Below are 7 mercury-doped crystals. For each, the table gives substitution energy, distance to the site's neighbours and change in volume per atom, calculated with PBEsol in VASP.

| crystal | crystal structure | defect | substitution energy (eV) | mean distance to neighbours (Å) | change in volume (%) |
|---|---|---|---|---|---|
| LiCdC12 | P6/mmm | Hg-doped, cell of 56 atoms | −0.56 | 3.730 | −0.221 |
| SrAg4BiSb | R3m | Hg-doped, cell of 28 atoms | 0.47 | 3.157 | 0.644 |
| InAg5 | Pmm2 | Hg-doped, cell of 24 atoms | 0.02 | 2.968 | −0.434 |
| GaSb | zinc blende | Hg-doped, cell of 32 atoms | 0.56 | 2.735 | 0.350 |
| GaCuS2 | R-3m | Hg-doped, cell of 28 atoms | 1.50 | 2.691 | 2.013 |
| GaInP2 | R3m | Hg-doped, cell of 32 atoms | 1.16 | 2.488 | −0.424 |
| Sc3Al2GaN6 | Cm | Hg-doped, cell of 24 atoms | 6.15 | 2.242 | 2.159 |

Crystals with a larger change in volume per atom mostly have a higher substitution energy as well. The trend is not strict. Not every crystal fits. Hg-doped SrAg4BiSb has a larger change in volume per atom than Hg-doped GaInP2 (0.644 % against −0.424 %), but a lower substitution energy (0.47 eV against 1.16 eV).

Two points about the defects. They are neutral, and their energies assume atoms are exchanged with the pure elements.